**Calculated values of density and volume per atom for crystals that contain copper**

We calculated the density and volume per atom of 18 crystals that contain copper with MACE-MPA-0, running MACE, and the values are set out in the table below. No calculation was needed for the mean atomic mass, which was obtained from the formula of each crystal.

```
crystal              density (g/cm³)  mean atomic mass (u)  volume per atom (Å³)
MgCuO2 (Pm)                      4.0                    30                  12.5
SrCaCu3O5 (Imm2)                 5.4                    40                  12.2
TiCrCuS4 (Ima2)                  3.9                    42                  17.8
AlCu (P2_1/m)                    5.5                    45                  13.8
Ti2AlCu (Cmmm)                   5.1                    47                  15.3
Cu2ZnSnS4 (I-4)                  4.5                    55                  20.4
Ni3Cu4 (I4/mmm)                  8.9                    61                  11.5
NiCu3 (Cmmm)                     8.8                    62                  11.7
CoCu3 (P4/mmm)                   8.8                    62                  11.7
Ni3Cu3Sn2 (Amm2)                 9.2                    76                  13.6
Cu3Sn (I4/mmm)                   8.9                    77                  14.4
ZrCu (P4/nmm)                    7.3                    77                  17.6
CuBi2O4 (I4/mmm)                 9.1                    78                  14.2
Cu3HgC (Pm-3m)                  10.5                    81                  12.8
Ni6Cu2AuSn3 (P-3m1)             10.3                    86                  13.9
Ni2CuIr (Cmcm)                  12.7                    93                  12.2
LiCuRhBi (F-43m)                 9.7                    96                  16.3
CuPt7 (Fm-3m)                   19.5                   179                  15.2
```

Across these crystals, the density did not follow the volume per atom in any recognisable way. Throughout, density followed from two quantities: the mean atomic mass, in u, and the volume per atom, in Å³. Their ratio, times 1.6605, gave the density in g/cm³. A similar volume per atom did not mean a similar density. The crystals Ti2AlCu and CuPt7 had a volume per atom of 15.3 Å³ and 15.2 Å³, but a density of 5.1 g/cm³ and 19.5 g/cm³. Splitting the table into the 5 crystals that contain nickel and the rest gave mean values of the volume per atom of 12.6 Å³ and 14.9 Å³, respectively.